**Calculated density of states near the Fermi level and work function for a set of films with (010) faces that contain silicon**

The density of states near the Fermi level and work function shown below for 6 films with (010) faces that contain silicon were calculated with PBE, with every run done in VASP 6.6.1. The crystal structures used here had been relaxed beforehand with PBEsol.

```
crystal         crystal structure    film  DOS within 0.2 eV of the Fermi level (states/eV per atom)  work function (eV)
Si2Ge2SnC(010)               Imm2   7.7 Å                                                        0.4                 4.9
Si4GeC(010)                  Imm2   7.3 Å                                                        0.2                 4.8
VCoSi(010)                   Pnma   8.8 Å                                                        1.2                 4.7
TiPtSi2(010)               P2_1/m   7.4 Å                                                        0.8                 4.4
TiSi(010)                    Pnma   7.3 Å                                                        0.7                 3.9
HfPtSi2(010)               Pmn2_1  22.8 Å                                                        0.4                 3.7
```

At the two ends of the work function range stand Si2Ge2SnC(010), at the top with 4.9 eV, and HfPtSi2(010), at the bottom with 3.7 eV. No clear relation between density of states near the Fermi level and work function shows up in this table.